# Calculated volume per atom and density for crystals of four elements

UPET was used to calculate the volume per atom and density of 13 crystals of four elements with PET-OMat-S+D3(BJ), and the results were entered in the table. The column of mean atomic masses was obtained from the formulas, not from the calculations. Calculations of this kind did not show whether all of these crystals can be made, and some of them exist only on paper.

```
crystal      structure  volume per atom (Å³)  mean atomic mass (u)  density (g/cm³)
WMoTe2Se2         Imm2                 22.25                115.49             8.62
W3MoSeS7            Pm                 17.90                 79.24             7.35
HfSnSe2S2         P3m1                 23.66                 86.54             6.07
Li2NbBiO6          R-3                 11.43                 41.18             5.98
TiZn2SnO6           R3                 10.96                 39.33             5.96
Sr2NbInO6        Fm-3m                 13.94                 47.90             5.70
Be2Cd3Se4S       I-4m2                 22.61                 70.32             5.16
Y2Sc2AlN5          R3m                 11.86                 36.47             5.11
Ga4TeSe2S         P2/m                 25.17                 74.56             4.92
Al2Ga6TeSe7       P3m1                 25.14                 72.04             4.76
Mg4ZnCdAs4          Pm                 20.33                 57.47             4.69
AlGaAsP           Pmm2                 21.48                 50.65             3.92
GaH3NF3           Aem2                  9.22                 17.97             3.24
```

The largest volume per atom was calculated for Ga4TeSe2S, at 25.17 Å³, and the smallest volume per atom for GaH3NF3, at 9.22 Å³. The crystals with the higher mean atomic mass generally also had the larger volume per atom. The tendency did not hold for WMoTe2Se2 and Ga4TeSe2S. With a higher mean atomic mass (115.49 u against 74.56 u), WMoTe2Se2 nevertheless had the smaller volume per atom of the two (22.25 Å³ against 25.17 Å³). A mean volume per atom of 22.79 Å³ was found for the 6 crystals that contain selenium, compared with 14.17 Å³ for the remainder.